The following table gives distance to the site's neighbours and gap between filled and empty levels for each of 9 thallium-doped crystals, as calculated at the PBE level in VASP 6.6.1.

| crystal | crystal structure | defect | mean distance to neighbours (Å) | gap between filled and empty levels (eV) |
|---|---|---|---|---|
| Lu2CdS4 | spinel | Tl-doped, cell of 28 atoms | 2.709 | 0.00 |
| AlInCdO4 | Imma | Tl-doped, cell of 28 atoms | 2.276 | 0.00 |
| K2TiF6 | P-3m1 | Tl-doped, cell of 27 atoms | 3.021 | 3.99 |
| CdI2 | – | Tl-doped, sheet, cell of 36 atoms | 3.220 | 0.09 |
| Cs2TeCl6 | Fm-3m | Tl-doped, cell of 36 atoms | 3.741 | 2.73 |
| LiCdPO4 | C2 | Tl-doped, +1.6% biaxial strain in the (110) plane, cell of 35 atoms | 2.421 | 0.23 |
| CsKF2 | P4/mmm | Tl-doped, cell of 32 atoms | 2.810 | 4.53 |
| Rb2KGaF6 | Fm-3m | Tl-doped, cell of 40 atoms | 2.601 | 4.72 |
| Rb2CaSnCl6 | R3 | Tl-doped, cell of 30 atoms | 3.322 | 3.49 |

For these crystals, knowing the gap between filled and empty levels says little about the distance to the site's neighbours. The largest distance to the site's neighbours in the table belongs to Tl-doped Cs2TeCl6, at 3.741 Å, and the smallest to Tl-doped AlInCdO4, at 2.276 Å.